Overview of the volume per atom, product of resistivity and mean free path, Fermi velocity and density of states near the Fermi level of crystals of space group P4/mmm that contain palladium

I computed the volume per atom, product of resistivity and mean free path, Fermi velocity and density of states near the Fermi level of 10 crystals of space group P4/mmm that contain palladium at the PBEsol level with VASP, and the table below summarizes the values.

| crystal | volume per atom (Å³) | resistivity × mean free path (×10⁻¹⁶ Ω m²) | mean Fermi velocity (×10⁵ m/s) | DOS within 0.2 eV of the Fermi level (states/eV per atom) |
|---|---|---|---|---|
| In2Pd | 20.796 | 10.4 | 9.767 | 0.380 |
| AgPd | 15.493 | 9.2 | 7.115 | 0.436 |
| InCuPd2 | 14.967 | 17.3 | 6.468 | 0.223 |
| Pd2SiGe | 14.760 | 8.3 | 6.631 | 0.480 |
| PdRh | 14.003 | 4.0 | 3.593 | 1.767 |
| FePd3 | 13.895 | 7.3 | 4.540 | 0.789 |
| PdRu | 13.891 | 4.0 | 4.104 | 1.478 |
| AlCuPd2 | 13.409 | 18.3 | 7.121 | 0.183 |
| CoPd | 12.672 | 6.2 | 3.232 | 1.226 |
| Co2NiPd | 11.547 | 5.9 | 2.763 | 1.306 |

There is a general tendency for the density of states near the Fermi level to be lower when the product of resistivity and mean free path is larger.